# Calculated Drude plasma energy and shear modulus for crystals that contain aluminium

Quantum ESPRESSO 7.5 was used with PBE for all entries. The table holds Drude plasma energy and shear modulus. It covers 9 crystals that contain aluminium.

```
crystal             Drude plasma energy (eV)  shear modulus (GPa)
TiAl (P4/mmm)                            4.8                 69.4
Al3Cu (Cmmm)                             9.7                 39.0
ScAl (CsCl type)                         3.5                 40.7
AlRu (CsCl type)                         7.7                107.7
Zr3Al (Cu3Au type)                       3.6                 55.8
AlIr (CsCl type)                         4.4                 89.4
MnAl (P4/mmm)                            5.5                 83.3
Al2NiRh (P4/mmm)                         5.2                 77.3
ScAl3 (Cu3Au type)                       5.7                 68.8
```

The top value of the Drude plasma energy belongs to Al3Cu: 9.7 eV. The bottom value belongs to ScAl: 3.5 eV. Compare the Drude plasma energy with the shear modulus. No clear pattern appears.